For 17 crystals that contain nickel I calculated the maximum atomic spin moment and volume per atom with PBEsol, using VASP, and collected the results below. The mean atomic mass is simply taken from each formula and isn't part of the calculated results.

```
crystal        structure  max. spin moment of an atom (μB)  mean atomic mass (u)  volume per atom (Å³)
TbYNi4             F-43m                              5.78                    80                 14.60
FeCoNi3Pt3         P-4m2                              2.98                   110                 12.45
MnFe2Co4Ni5         Pmmm                              2.69                    58                 10.56
Fe14CoNi            Cmmm                              2.40                    56                 10.95
Co2Ni2PdPt          P3m1                              1.83                    89                 12.15
CoNi3         Cu3Au type                              1.68                    59                 10.39
FeCoNi6B4           Amm2                              1.66                    43                  8.49
Co3Ni               P2/m                              1.65                    59                 10.34
Al2Co3Ni2Cu3          Pm                              1.63                    54                 11.40
Co3NiCu4              C2                              1.57                    61                 10.85
CdNi3O4            Pm-3m                              1.47                    44                 10.16
MgNi3O4            Pm-3m                              1.25                    33                  8.83
Al2Co3Ni3          P-6m2                              1.22                    51                 10.94
Fe2CoNi3B6          Amm2                              1.01                    34                  7.75
Al4CoNiPd2          I4mm                              0.43                    55                 12.90
ZnNi6Ge           P4/mmm                              0.25                    61                 10.95
Ni2RhRu             P3m1                              0.17                    80                 12.10
```

The volume per atom runs from 7.75 Å³ for Fe2CoNi3B6 up to 14.60 Å³ for TbYNi4. Crystals with a higher mean atomic mass mostly have a larger volume per atom as well, though not in every case. Co3NiCu4 and Al4CoNiPd2 go against this. Co3NiCu4 has the higher mean atomic mass of the two (61 u against 55 u), yet its volume per atom is smaller: 10.85 Å³ against 12.90 Å³.